Calculated values (PBEsol, VASP 6.6.1) of the volume per atom and effective electron mass are listed for 9 crystals of three elements.

\begin{tabular}{lrrr}
\hline
crystal & structure & volume per atom (Å³) & electron mass (mₑ) \\
\hline
AlHO2 & Pmn2\_1 & 6.99 & 0.4 \\
ZrMnO3 & R3c & 11.98 & 2.2 \\
La3YO6 & Cm & 15.28 & 1.2 \\
HfSiO4 & P-6m2 & 22.94 & 0.7 \\
MgZnSe2 & Pca2\_1 & 24.23 & 0.1 \\
Li2Zn3Te4 & P-43m & 25.98 & 0.1 \\
BaTiSe3 & P3m1 & 26.12 & 0.7 \\
Ca3Te2Se & P-6m2 & 29.55 & 0.5 \\
K3BiCl6 & Fm-3m & 34.85 & 0.7 \\
\hline
\end{tabular}

The largest volume per atom belongs to K3BiCl6, at 34.85 Å³. The smallest belongs to AlHO2, at 6.99 Å³. There is no clear relation between the effective electron mass and the volume per atom of these crystals. Mean volume per atom: 14.30 Å³ for the 4 crystals that contain oxygen, 28.15 Å³ for the rest.